# The work function and density of states near the Fermi level of films with (110) faces

Calculations with WC in Quantum ESPRESSO 7.5 provide the work function and density of states near the Fermi level of the 12 films with (110) faces gathered in the table below. All structures had first been relaxed with PBE, and the present calculations were carried out on these relaxed structures.

| crystal | crystal structure | film | work function (eV) | DOS within 0.2 eV of the Fermi level (states/eV per atom) |
|---|---|---|---|---|
| LiMg2Ag(110) | Heusler | 7.1 Å | 3.795 | 0.54 |
| WMo6(110) | C2/m | 8.7 Å | 4.413 | 0.94 |
| LaPtGe(110) | I4_1md | 4.6 Å | 3.112 | 0.58 |
| HfTiCN(110) | P4/mmm | 8.9 Å | 3.204 | 0.24 |
| MgPd(110) | CsCl type | 11.3 Å | 4.167 | 0.41 |
| Al4W(110) | I4/m | 13.9 Å | 4.033 | 0.58 |
| Fe2CoPd(110) | P4/mmm | 7.8 Å | 4.741 | 0.85 |
| VB(110) | – | 8 Å, V at the surface | 4.376 | 0.77 |
| HfPdBi(110) | I4mm | 14.3 Å | 4.047 | 0.72 |
| Ta2V3B5(110) | – | 8 Å, Ta at the surface | 4.398 | 0.61 |
| NiPtRu2(110) | P4mm | 5.7 Å | 5.130 | 1.26 |
| Ta2NbC3(110) | – | 10 Å, Nb at the surface | 3.862 | 0.37 |

A tendency can be seen between the two properties, in that a larger work function usually comes with a higher density of states near the Fermi level. The tendency does not hold everywhere. Compared with LaPtGe(110), Ta2NbC3(110) has the larger work function (3.862 eV against 3.112 eV) but a density of states near the Fermi level that is lower, 0.37 states/eV per atom against 0.58 states/eV per atom. The work functions range from 3.112 eV for LaPtGe(110) up to 5.130 eV for NiPtRu2(110).